Calculated Fermi velocity, bulk modulus and lattice parameter c of crystals of the WC type

Listed below are the Fermi velocity, bulk modulus and lattice parameter c of 6 crystals of the WC type. None of the values is taken from experiment: each was calculated with PBEsol, with GPAW used for the runs.

| crystal | mean Fermi velocity (×10⁵ m/s) | bulk modulus (GPa) | c (Å) |
|---|---|---|---|
| PbBi | 11.56 | 54 | 5.9555 |
| WP | 6.86 | 260 | 3.1959 |
| MoP | 6.22 | 236 | 3.1733 |
| WGe | 4.93 | 215 | 3.5936 |
| TiN | 2.76 | 277 | 2.6788 |
| FeCo | 2.56 | 307 | 3.8865 |

The Fermi velocity ranges from 2.56 ×10⁵ m/s for FeCo to 11.56 ×10⁵ m/s for PbBi. If the crystals are compared pairwise, the one with the higher Fermi velocity mostly has the lower bulk modulus. Exceptions do occur. For WP, a Fermi velocity of 6.86 ×10⁵ m/s is found together with a bulk modulus of 260 GPa, and for WGe, a Fermi velocity of 4.93 ×10⁵ m/s together with a bulk modulus of 215 GPa. Thus WP has the higher Fermi velocity, but its bulk modulus is higher.